Results for crystals of space group C2/m: mean nearest-neighbour distance and density

For 7 crystals of space group C2/m, the mean nearest-neighbour distance and density were calculated with MACE-MPA-0, using MACE 0.3.16, and are collected in the table. The mean atomic mass is not a calculated result. It follows directly from the chemical formula.

| crystal | mean atomic mass (u) | mean nearest-neighbour distance (Å) | density (g/cm³) |
|---|---|---|---|
| WMo | 140 | 2.7377 | 14.651 |
| Ta3Se4 | 123 | 2.6195 | 10.248 |
| LaYRu4Sb4 | 112 | 2.7326 | 8.688 |
| YCu3Au2O6 | 64 | 1.8932 | 6.946 |
| FeCo | 57 | 2.4487 | 8.212 |
| V3MoO8 | 31 | 1.9365 | 4.822 |
| Na7LiO4 | 19 | 2.1698 | 2.034 |

The mean nearest-neighbour distance ranges from 1.8932 Å for YCu3Au2O6 to 2.7377 Å for WMo. Where the mean nearest-neighbour distance is larger, the density is usually higher too. Not all crystals follow this pattern. For Na7LiO4, the mean nearest-neighbour distance is 2.1698 Å and thus larger than the 1.8932 Å of YCu3Au2O6, while the density of Na7LiO4 (2.034 g/cm³) is lower than that of YCu3Au2O6 (6.946 g/cm³). For WMo and LaYRu4Sb4, the values of mean nearest-neighbour distance lie close together (2.7377 Å, 2.7326 Å), whereas those of density do not (14.651 g/cm³, 8.688 g/cm³).